**Degree of spin polarisation near the Fermi level and maximum atomic spin moment of crystals of space group P4mm**

For 9 crystals of space group P4mm, the table reports degree of spin polarisation near the Fermi level and maximum atomic spin moment as obtained from calculations with r2SCAN. These calculations were carried out in the unnamed plane-wave code. All calculations start from structures that had been relaxed with PBEsol. The mean atomic mass requires no calculation beyond the formula of each crystal.

| crystal | degree of spin polarisation (%) | max. spin moment of an atom (μB) | mean atomic mass (u) |
|---|---|---|---|
| FeCo2Ni3 | 69.60 | 2.87 | 58.30 |
| FeCo3Ni3Ge | 58.35 | 2.98 | 60.17 |
| Co3Ag3Sn2 | 57.16 | 1.92 | 92.23 |
| LuFeBC | 42.30 | 1.85 | 63.41 |
| ScFeBC | 40.39 | 1.85 | 30.91 |
| Mn3In2Re3C2 | 32.42 | 2.92 | 97.71 |
| Cd2Co3Ni3N2 | 27.68 | 1.30 | 60.57 |
| ScMnBC | 9.17 | 2.22 | 30.68 |
| FeNi3Ir3Ge | 3.19 | 3.18 | 110.15 |

At 69.60 %, the degree of spin polarisation near the Fermi level of FeCo2Ni3 is the highest in the set. At 3.19 %, that of FeNi3Ir3Ge is the lowest. The table shows no clear relation between the mean atomic mass and the degree of spin polarisation near the Fermi level. The mean atomic mass is almost identical for FeCo3Ni3Ge (60.17 u) and Cd2Co3Ni3N2 (60.57 u). The degree of spin polarisation near the Fermi level, by contrast, is 58.35 % for FeCo3Ni3Ge and 27.68 % for Cd2Co3Ni3N2.